Listed are 10 crystals of space group P31m that contain phosphorus with their lattice parameter a and band gap, as calculated by PBEsol in VASP.

| crystal | a (Å) | band gap (eV) |
|---|---|---|
| YSc3Ga3In2P9 | 6.4664 | 0.000 |
| In6SbAs2P3 | 7.3940 | 0.000 |
| GaB5P6 | 5.6936 | 0.840 |
| Al2In3BSb3P3 | 7.1635 | 0.335 |
| Al6PN5 | 5.6047 | 3.147 |
| Ga3In3Sb5P | 7.5757 | 0.000 |
| B6SbP5 | 5.6466 | 0.895 |
| In6Sb2As3P | 7.5711 | 0.000 |
| Al3B3SbP2N3 | 5.5900 | 0.508 |
| In6Sb2AsP3 | 7.4796 | 0.000 |

Nearly equal values of the lattice parameter a are found for Al6PN5 and Al3B3SbP2N3 (5.6047 Å, 5.5900 Å), but the band gap is clearly different (3.147 eV against 0.508 eV). The lattice parameter a and the band gap tend to move in opposite directions, a larger lattice parameter a usually being accompanied by a smaller band gap.

One departure from this is found for B6SbP5 compared with Al3B3SbP2N3. The lattice parameter a is larger for B6SbP5 (5.6466 Å against 5.5900 Å), but the band gap is larger (0.895 eV against 0.508 eV). If the table is divided, the 6 crystals that contain indium give a mean band gap of 0.056 eV, and the others give 1.347 eV.

With PBEsol, band gaps are usually found to be smaller than measured values.